## Calculated band gaps for crystals that contain aluminium

The band gaps tabulated here were calculated for 9 crystals that contain aluminium. The calculations used PBE and were run in SIESTA. The crystal structures were relaxed beforehand with PBEsol, a different method from the one used for the values here. The mean atomic mass listed here requires no calculation beyond averaging the atomic masses in the formula.

| crystal | structure | band gap (eV) | mean atomic mass (u) |
|---|---|---|---|
| Al2CuRu | Amm2 | 0.0 | 55 |
| AlAs | wurtzite | 1.8 | 51 |
| YAl7N8 | Cmmm | 3.2 | 24 |
| AlInO3 | R3 | 2.4 | 38 |
| Al2GaBN4 | Pm | 3.8 | 24 |
| Al3GaIn2N6 | Cm | 1.8 | 39 |
| AlIn4As2P3 | R3m | 0.6 | 73 |
| Al2GaP2N | P3m1 | 0.0 | 33 |
| Sc2AlGa4InO12 | P1 | 2.7 | 35 |

On balance, a larger band gap goes with a lower mean atomic mass in this set. One departure from the trend involves AlAs and Al2GaP2N. The band gap is 1.8 eV for AlAs and 0.0 eV for Al2GaP2N, whereas the mean atomic mass is 51 u and 33 u respectively, so the mean atomic mass of AlAs is higher despite its larger band gap. It is usual for PBE to give band gaps below the measured values.